## Computed work function and density of states near the Fermi level for films that contain ruthenium

Below are calculated values for 12 films that contain ruthenium. The table gives the work function and density of states near the Fermi level, computed with HSE06 in the unnamed code. These calculations start from structures relaxed with a different method, r2SCAN.

```
crystal        crystal structure    film  work function (eV)  DOS within 0.2 eV of the Fermi level (states/eV per atom)
RuO3(11-20)               P6_322   7.1 Å               7.003                                                       0.29
Pt3Ru2(10-11)               R-3m   4.7 Å               5.257                                                       0.98
Al5CoRu4(110)             P4/mmm   8.3 Å               4.863                                                       0.54
TiAl5Ru6(010)               Cmmm   6.3 Å               4.755                                                       0.43
Al3CuRu2(110)             P4/mmm   8.6 Å               4.749                                                       0.32
Al5Co4Ru(110)             P4/mmm   8.1 Å               4.746                                                       0.36
Al3Ru4Mo(100)             I4/mmm   4.2 Å               4.687                                                       0.53
Ta5RuW4(110)              P4/mmm   4.5 Å               4.669                                                       0.92
Nb7Ru(100)                I4/mmm   6.9 Å               4.649                                                       0.90
VRu(110)               CsCl type  12.6 Å               4.587                                                       0.93
RuSn2(100)                I4/mcm   6.4 Å               3.925                                                       0.20
Zn3Ru(100)                I4/mmm   3.7 Å               3.698                                                       0.48
```

The data give no clear trend between the density of states near the Fermi level and the work function. At the top of the range in density of states near the Fermi level is Pt3Ru2(10-11), with 0.98 states/eV per atom. At the bottom is RuSn2(100), with 0.20 states/eV per atom.